Table of band gaps for crystals of space group Cm

This table collects calculated values of band gaps for 14 crystals of space group Cm. The calculations used PBE as implemented in VASP. No calculation enters the mean atomic mass. It is derived from the formula of each crystal.

\begin{tabular}{lrr}
\hline
crystal & mean atomic mass (u) & band gap (eV) \\
\hline
CsI & 130 & 3.9 \\
AlIn2B2As & 59 & 0.0 \\
Sr & 88 & 0.0 \\
GaAlN2 & 31 & 2.8 \\
SiP5 & 30 & 0.0 \\
MgO & 20 & 2.7 \\
Ta5W3 & 182 & 0.0 \\
ZnCd2Se3 & 88 & 0.5 \\
Zn2Ga3Si3N8 & 34 & 0.0 \\
MoTe2 & 117 & 1.0 \\
Si2B3 & 18 & 0.0 \\
ScGa2As3 & 68 & 0.4 \\
H & 1 & 9.2 \\
HfSn3O8 & 55 & 2.1 \\
\hline
\end{tabular}

The band gap does not follow the mean atomic mass in any evident way.